Table of ionisation energy, electron affinity and minimum direct gap for films with (10-10) faces

Listed below are the ionisation energy, electron affinity and minimum direct gap of 7 films with (10-10) faces, each computed at the HSE06 level with the unnamed code. The geometries used here were taken from earlier relaxations with r2SCAN.

```
crystal,crystal structure,film,ionisation energy (eV),electron affinity (eV),minimum direct gap (eV)
ThNa2F6(10-10),P-62m,15.6 Å,9.35,0.8,8.619
Sc2InN3(10-10),P-3m1,11.1 Å,4.01,3.2,0.919
Ge(10-10),P6_3/mmc,"10.4 Å, H-capped",4.67,3.3,1.428
AlP(10-10),wurtzite,13.4 Å,6.16,3.7,2.692
In6SbAs2P3(10-10),P31m,19.5 Å,5.15,4.0,1.130
CdCN2(10-10),R-3m,6.1 Å,5.89,4.3,1.606
GaIn5N6(10-10),P31m,10.4 Å,5.69,4.4,1.284
```

Within this table, the electron affinity could not be predicted from the minimum direct gap. The electron affinity was largest for GaIn5N6(10-10) (4.4 eV) and smallest for ThNa2F6(10-10) (0.8 eV).